### Calculated mean nearest-neighbour distance, surface energy, ionisation energy and electron affinity for films that contain cadmium

This table gathers the mean nearest-neighbour distance, surface energy, ionisation energy and electron affinity of 7 films that contain cadmium, all computed at the PBEsol level with the unnamed code.

```
crystal             crystal structure    film  mean nearest-neighbour distance (Å)  surface energy (J/m²)  ionisation energy (eV)  electron affinity (eV)
CsCd4P3(11-20)                   R-3m  10.9 Å                                 2.68                  0.452                   4.012                    3.93
ZnCdTe2(010)                       Cm   8.8 Å                                 2.64                  0.279                   5.237                    3.63
Cd4HgTe5(100)                     I-4   5.1 Å                                 2.70                  0.400                   5.308                    3.70
CdO(10-10)                   wurtzite  15.7 Å                                 2.15                  0.803                   5.669                    5.50
Be3CdSeS3(11-20)                  R3m   7.2 Å                                 2.13                  0.268                   5.696                    3.43
ZnCdO2(010)                    Pmn2_1   6.1 Å                                 1.93                  2.102                   5.707                    5.66
Mg2Cd2HgTeSe4(100)                 C2   9.7 Å                                 2.57                  0.568                   5.857                    4.75
```

The ionisation energy ranges from 4.012 eV for CsCd4P3(11-20) to 5.857 eV for Mg2Cd2HgTeSe4(100). Crystals with a higher ionisation energy tend, on the whole, to have a smaller mean nearest-neighbour distance. The trend fails for Mg2Cd2HgTeSe4(100) against Be3CdSeS3(11-20): Mg2Cd2HgTeSe4(100) leads in ionisation energy (5.857 eV against 5.696 eV), but its mean nearest-neighbour distance is larger (2.57 Å against 2.13 Å).